Calculated entropy at 298 K and Debye temperature across crystals that contain oxygen

This table covers 18 crystals that contain oxygen. Its columns show the entropy at 298 K and Debye temperature. Each value is the result of a calculation with PET-OMAD-S, done in UPET 0.3.1.

| crystal | structure | entropy at 298 K (J/(K·mol of atoms)) | elastic Debye temperature (K) |
|---|---|---|---|
| LiIO3 | P6_3 | 21.59 | 354.64 |
| La4SeSO4 | C2/m | 30.98 | 310.16 |
| ScNbO4 | P2/c | 17.66 | 523.54 |
| ZrSiO4 | I4_1/amd | 14.50 | 692.91 |
| KTcO4 | I4_1/a | 27.65 | 233.07 |
| LuPO4 | I4_1/amd | 18.49 | 477.94 |
| SnSiO4 | I4_1/a | 14.78 | 536.84 |
| ZnO | wurtzite | 22.93 | 382.17 |
| BaO | rock salt | 37.42 | 301.15 |
| AlGa3O6 | R3 | 15.43 | 665.68 |
| CoPtO2 | R-3m | 16.87 | 458.14 |
| LiNbO3 | R-3 | 18.96 | 430.27 |
| CaZnC2O6 | R-3 | 17.78 | 498.91 |
| AlInO3 | R3c | 16.30 | 599.10 |
| MgZn3O4 | Cm | 21.10 | 417.19 |
| CO2 | I-42d | 7.00 | 1049.52 |
| Ca2WMoO8 | I-4 | 21.33 | 357.90 |
| NbAlO4 | C2/c | 14.30 | 669.05 |

At the top for Debye temperature stands CO2, with 1049.52 K. At the bottom stands KTcO4, with 233.07 K. As a rule, the entropy at 298 K goes down as the Debye temperature goes up. It is a tendency, not a law. CaZnC2O6 and CoPtO2 go against the trend. The Debye temperature is 498.91 K for CaZnC2O6 and 458.14 K for CoPtO2. But the entropy at 298 K is 17.78 J/(K·mol of atoms) for CaZnC2O6 and 16.87 J/(K·mol of atoms) for CoPtO2, so it is higher for CaZnC2O6.